# Change in volume per atom and distance to the site's neighbours computed for point defects in crystals that contain germanium

What follows are calculated change in volume per atom and distance to the site's neighbours for 12 point defects in crystals that contain germanium. I did the calculations in GPAW 26.7.0 at the PBEsol level.

```
crystal   crystal structure                                                               defect  change in volume (%)  mean distance to neighbours (Å)
SiGe15                 P3m1                                                             6.67% Bi                   5.4                           2.7542
SiGe7                    R3                                                             3.57% Sb                   1.7                           2.6566
Si3Ge5                 P3m1                                           In-doped, cell of 32 atoms                   1.3                           2.5502
SiGe3Sn4               P3m1                       25% In, +3% biaxial strain in the (0001) plane                   0.6                           2.7117
Si3Ge4Sn              P-43m                                           Ga-doped, cell of 32 atoms                   0.5                           2.4613
Ge5Sn3                 P3m1                                           Tl-doped, cell of 32 atoms                   0.1                           2.6259
SiGe                   Pmma  Co-doped, −1.2% biaxial strain in the (100) plane, cell of 32 atoms                   0.0                           2.2401
Ge2TeSe                  Cm                        25% Bi, −1% biaxial strain in the (010) plane                  -0.3                           2.9136
Si5Ge2                   Cm                                                               25% As                  -0.4                           2.4221
Fe3Ge            Cu3Au type                                                               25% Si                  -1.2                           2.5155
Ge                      R-3                                            C-doped, cell of 32 atoms                  -3.4                           2.0764
Si2Ge3Sn             Pmn2_1                                            B-doped, cell of 24 atoms                  -3.6                           2.1301
```

As far as I can see, distance to the site's neighbours and change in volume per atom tend to rise together here. One case that goes against this is Ge2TeSe with 25% Bi and In-doped Si3Ge5: Ge2TeSe with 25% Bi has the larger distance to the site's neighbours of the two (2.9136 Å against 2.5502 Å), yet its change in volume per atom of -0.3 % is smaller than the 1.3 % of In-doped Si3Ge5. I get the largest distance to the site's neighbours for Ge2TeSe with 25% Bi (2.9136 Å) and the smallest distance to the site's neighbours for C-doped Ge (2.0764 Å).